Using VASP 6.6.1 with SCAN, we calculated the mean nearest-neighbour distance and density of states near the Fermi level of 9 crystals that contain cobalt. The results are tabulated here.

| crystal | structure | mean nearest-neighbour distance (Å) | DOS within 0.2 eV of the Fermi level (states/eV per atom) |
|---|---|---|---|
| ScHfCo4 | F-43m | 2.52 | 1.03 |
| Co2Ge | P6_3/mmc | 2.34 | 0.84 |
| CoN | zinc blende | 1.83 | 0.73 |
| FeCo2Ni | C2/m | 2.42 | 0.67 |
| CoPt | CsCl type | 2.60 | 0.67 |
| NbAl5Co4 | P4/mmm | 2.48 | 0.47 |
| HfCo2Si2 | I4/mmm | 2.33 | 0.41 |
| ScCo2Si2 | I4/mmm | 2.35 | 0.39 |
| AlCo | CsCl type | 2.44 | 0.35 |

No clear relation between density of states near the Fermi level and mean nearest-neighbour distance is apparent in this table. With 2.60 Å, the mean nearest-neighbour distance of CoPt is the largest in the set. At the other end, CoN has 1.83 Å.